Here we have 8 crystals that contain nitrogen, and for each of them the band gap, density and mean nearest-neighbour distance as calculated with MS2. The calculations were run in GPAW 26.7.0.

| crystal | structure | band gap (eV) | density (g/cm³) | mean nearest-neighbour distance (Å) |
|---|---|---|---|---|
| BC2N | P222_1 | 2.7 | 3.5 | 1.546 |
| LaBe2N2Cl | P-6m2 | 1.6 | 4.8 | 2.049 |
| GaAlN2 | P4/mmm | 1.3 | 5.8 | 2.077 |
| Hf3N4 | Fd-3m | 1.1 | 10.7 | 2.108 |
| Ti3CN2 | P-3m1 | 0.0 | 5.2 | 2.127 |
| WN | WC type | 0.0 | 16.3 | 2.185 |
| ScN | WC type | 0.2 | 4.2 | 2.274 |
| LuN | rock salt | 0.0 | 12.0 | 2.355 |

As a rule, though not a strict one, the crystals with a larger mean nearest-neighbour distance are those with a smaller band gap. One exception is ScN compared with Ti3CN2. Although the mean nearest-neighbour distance of ScN is larger, at 2.274 Å against 2.127 Å, its band gap of 0.2 eV is larger than the 0.0 eV of Ti3CN2. A close match in mean nearest-neighbour distance does not guarantee one in band gap. Hf3N4 and Ti3CN2, at 2.108 Å and 2.127 Å, have band gaps of 1.1 eV and 0.0 eV.